## Crystals that contain silicon: minimum optical phonon frequency, mean nearest-neighbour distance and Fermi velocity

Calculations with PBEsol in the unnamed code were carried out for 15 crystals that contain silicon. The table gives the resulting minimum optical phonon frequency, mean nearest-neighbour distance and Fermi velocity.

```
crystal     structure  min. optical phonon at Γ (cm⁻¹)  mean nearest-neighbour distance (Å)  mean Fermi velocity (×10⁵ m/s)
PdWSi    half-Heusler                           171.54                                 2.53                             2.3
NbRuSi   half-Heusler                           201.28                                 2.54                             3.2
Mo2SiC           Pmm2                           134.10                                 2.27                             4.1
ZrNbSi           P3m1                           168.31                                 2.56                             4.4
WSiGe            I4mm                           186.07                                 2.62                             5.0
TaSiB2           R-3m                           145.22                                 2.21                             5.6
TiSi2            Immm                           222.07                                 2.62                             5.9
PtSi2        fluorite                           254.62                                 2.49                             6.5
TiTaSi2         P-6m2                           135.08                                 2.65                             6.6
ZrHfSiB        P4/mmm                           109.72                                 2.54                             6.8
Ta2SiGe          Pmm2                           124.41                                 2.67                             6.9
ZrSiN2         P4/mmm                          -364.28                                 2.22                             7.4
PdSi2        fluorite                           249.18                                 2.49                             7.8
Ru2SiGe       Heusler                           192.09                                 2.56                             8.9
PtRhSi   half-Heusler                           212.59                                 2.43                             9.0
```

The highest minimum optical phonon frequency in the table belongs to PtSi2, at 254.62 cm⁻¹. The lowest belongs to ZrSiN2, at -364.28 cm⁻¹. Within this set, the Fermi velocity shows no evident dependence on the minimum optical phonon frequency. Of the crystals in the table, 3 contain zirconium. Their mean minimum optical phonon frequency is -28.75 cm⁻¹, while that of the other crystals is 185.69 cm⁻¹.

Negative values in the phonon table denote imaginary frequencies. Their presence indicates that the structure is not stable in this form.